Calculated formation energy, band gap and lattice parameter a of crystals of space group R-3 that contain oxygen

For each of 9 crystals of space group R-3 that contain oxygen, the table gives the formation energy, band gap and lattice parameter a as calculated with HSE06 in VASP.

| crystal | formation energy (eV/atom) | band gap (eV) | a (Å) |
|---|---|---|---|
| La2MgTiO6 | -3.453 | 5.023 | 5.578 |
| La2MgGeO6 | -3.009 | 6.140 | 5.515 |
| HfZnO3 | -2.769 | 5.734 | 5.331 |
| CaSnO3 | -2.341 | 4.860 | 5.501 |
| ZnSiO3 | -2.296 | 5.890 | 4.749 |
| VAgO3 | -1.716 | 2.857 | 5.025 |
| ZnGeO3 | -1.679 | 4.450 | 4.968 |
| VAuO3 | -1.408 | 1.575 | 4.968 |
| CdPbO3 | -0.952 | 1.238 | 5.659 |

Crystals with a higher formation energy tend to have a smaller band gap. The trend does not hold for ZnSiO3 relative to La2MgTiO6: formation energy -2.296 eV/atom against -3.453 eV/atom, band gap 5.890 eV against 5.023 eV. The crystal with the higher formation energy thus has the larger band gap. The formation energy is highest for CdPbO3 and lowest for La2MgTiO6, at -0.952 eV/atom and -3.453 eV/atom respectively.